Films that contain niobium: work function and density of states near the Fermi level

Shown below are 7 films that contain niobium with their work function and density of states near the Fermi level. All values were calculated with r2SCAN using VASP. The crystal structures had been relaxed with PBE before these calculations.

| crystal | crystal structure | film | work function (eV) | DOS within 0.2 eV of the Fermi level (states/eV per atom) |
|---|---|---|---|---|
| NbMo2(100) | Fmmm | 4.8 Å | 3.6 | 1.20 |
| TaNbN(100) | P4/nmm | 4.7 Å | 3.8 | 0.74 |
| Ta2NbGe6(001) | C222 | 13.6 Å | 4.5 | 0.61 |
| NbSiAs(100) | P4/nmm | 7.0 Å | 4.5 | 0.52 |
| NbReSi(10-10) | P-62m | 11.9 Å | 4.5 | 0.45 |
| TaNbN2(100) | Imm2 | 7.4 Å | 4.4 | 0.45 |
| TaNb2C3(001) | I4/mmm | 20.2 Å | 3.6 | 0.31 |

Of the crystals in the table, NbMo2(100) has the highest density of states near the Fermi level at 1.20 states/eV per atom, and TaNb2C3(001) has the lowest, at 0.31 states/eV per atom. No consistent pattern links the density of states near the Fermi level to the work function in these data.